Calculated electron affinity, minimum direct gap and ionisation energy for films with (10-10) faces

The table below lists the electron affinity, minimum direct gap and ionisation energy of 13 films with (10-10) faces, all calculated with PBE+D3(BJ) in GPAW 26.7.0. The geometries used here come from an earlier relaxation with PBEsol.

| crystal | crystal structure | film | electron affinity (eV) | minimum direct gap (eV) | ionisation energy (eV) |
|---|---|---|---|---|---|
| MgSe(10-10) | wurtzite | 11.0 Å | 3.54 | 2.68 | 6.2 |
| LiGaS2(10-10) | P-3m1 | 9.2 Å | 4.59 | 1.76 | 6.2 |
| ZnS(10-10) | wurtzite | 6.6 Å | 3.52 | 2.43 | 5.9 |
| Mg4CdO5(10-10) | – | 14 Å, Cd at the surface | 3.90 | 1.53 | 5.4 |
| Li2HCl(10-10) | R-3m | 4.8 Å | 1.53 | 3.93 | 5.4 |
| CdTe(10-10) | wurtzite | 4.0 Å | 3.50 | 1.78 | 5.3 |
| GaP(10-10) | wurtzite | 10.0 Å | 3.71 | 1.61 | 5.2 |
| Cd4TeSe3(10-10) | – | 15 Å, Te at the surface | 4.35 | 0.69 | 5.0 |
| BP(10-10) | wurtzite | 11.0 Å | 4.47 | 1.50 | 5.0 |
| HgTe(10-10) | P3_121 | 10.4 Å | 4.38 | 0.42 | 4.8 |
| GaSb(10-10) | wurtzite | 14.9 Å | 3.97 | 0.62 | 4.4 |
| KMgSb(10-10) | P6_3mc | 4.2 Å | 2.59 | 1.49 | 3.5 |
| Sr2MgH6(10-10) | P-3m1 | 18.7 Å | 1.20 | 1.66 | 2.9 |

By and large, the minimum direct gap rises with the ionisation energy. Crystals whose ionisation energy is higher tend to have a minimum direct gap that is larger. Compare Cd4TeSe3(10-10) and Sr2MgH6(10-10). Although Cd4TeSe3(10-10) has the higher ionisation energy (5.0 eV, with 2.9 eV for Sr2MgH6(10-10)), its minimum direct gap is smaller, at 0.69 eV against 1.66 eV. Ionisation energy hardly separates Li2HCl(10-10) from CdTe(10-10) (5.4 eV and 5.3 eV), whereas minimum direct gap does so clearly (3.93 eV and 1.78 eV).